The Fermi velocity and density of states near the Fermi level of 8 crystals of four elements appear in the table that follows. They come from calculations with PBEsol, carried out in Elk 10.4.9. It should be borne in mind that the atomic positions and cell shapes come from a prior relaxation with r2SCAN. Unlike the other columns, the mean atomic mass needs no calculation beyond the formula itself.

<table>
<tr><th>crystal</th><th>structure</th><th>mean atomic mass (u)</th><th>mean Fermi velocity (×10⁵ m/s)</th><th>DOS within 0.2 eV of the Fermi level (states/eV per atom)</th></tr>
<tr><td>TiWSiC</td><td>R3m</td><td>68.0</td><td>3.78</td><td>0.730</td></tr>
<tr><td>ZrHfSiGe</td><td>Pmmm</td><td>92.6</td><td>4.32</td><td>0.414</td></tr>
<tr><td>ZrTiSiGe</td><td>Pmmm</td><td>60.0</td><td>3.48</td><td>0.538</td></tr>
<tr><td>ZrMoCN</td><td>P3m1</td><td>53.3</td><td>2.89</td><td>0.747</td></tr>
<tr><td>InBSbP</td><td>P3m1</td><td>69.6</td><td>7.19</td><td>0.332</td></tr>
<tr><td>CuRuWMo</td><td>Pmm2</td><td>111.1</td><td>3.92</td><td>0.754</td></tr>
<tr><td>LiInAuSn</td><td>F-43m</td><td>109.4</td><td>8.66</td><td>0.460</td></tr>
<tr><td>ZrTiCN</td><td>P4/mmm</td><td>41.3</td><td>6.12</td><td>0.330</td></tr>
</table>

As a general tendency, where the Fermi velocity is higher, the density of states near the Fermi level is lower. This does not hold for every pair. Although the Fermi velocity of CuRuWMo (3.92 ×10⁵ m/s) is higher than that of ZrTiSiGe (3.48 ×10⁵ m/s), the density of states near the Fermi level of CuRuWMo is higher: 0.754 states/eV per atom against 0.538 states/eV per atom. Taking the 3 crystals that contain silicon on their own, we find a mean Fermi velocity of 3.86 ×10⁵ m/s. For the remainder the mean is 5.76 ×10⁵ m/s. Looking down the Fermi velocity column, the values run from 2.89 ×10⁵ m/s for ZrMoCN up to 8.66 ×10⁵ m/s for LiInAuSn.